### Computed elastic constant C12, elastic constant C11, elastic constant C44 and shear modulus of crystals of space group P4/mmm

Listed below are 12 crystals of space group P4/mmm together with their elastic constant C12, elastic constant C11, elastic constant C44 and shear modulus. These quantities were computed with PET-MAD-S 1.6, and the calculations were run in UPET 0.3.1.

```
crystal	C12 (GPa)	C11 (GPa)	C44 (GPa)	shear modulus (GPa)
Tl2IBr	8.35	42.01	11.28	13
In2BrF	24.37	28.78	0.61	4
NbSF2	24.56	246.49	25.18	42
AlTlBi2	25.07	37.28	14.00	8
Sr6SiSN2	30.48	100.19	20.99	29
K2ZrWS6	36.64	175.32	28.20	41
BaZrIn6	39.51	69.56	32.66	25
ReWS6	62.20	290.75	14.18	39
ZnInAg6	70.43	92.86	37.78	22
Ba2HfNbO6	78.71	337.22	91.79	104
Sr2VInO6	93.17	291.06	69.19	87
TaNb2AlW4	133.87	332.63	95.57	86
```

A higher elastic constant C12 is, for the most part, accompanied by a higher elastic constant C44. A counterexample is provided by ReWS6 and NbSF2. With an elastic constant C12 of 62.20 GPa, ReWS6 exceeds the 24.56 GPa of NbSF2 in this respect, yet its elastic constant C44 is lower: 14.18 GPa, as opposed to 25.18 GPa for NbSF2. The values of the elastic constant C12 span the interval between 8.35 GPa, found for Tl2IBr, and 133.87 GPa, found for TaNb2AlW4. Among the crystals in the table, 3 contain niobium. Their mean elastic constant C12 is 79.05 GPa, compared with 43.36 GPa for the remainder.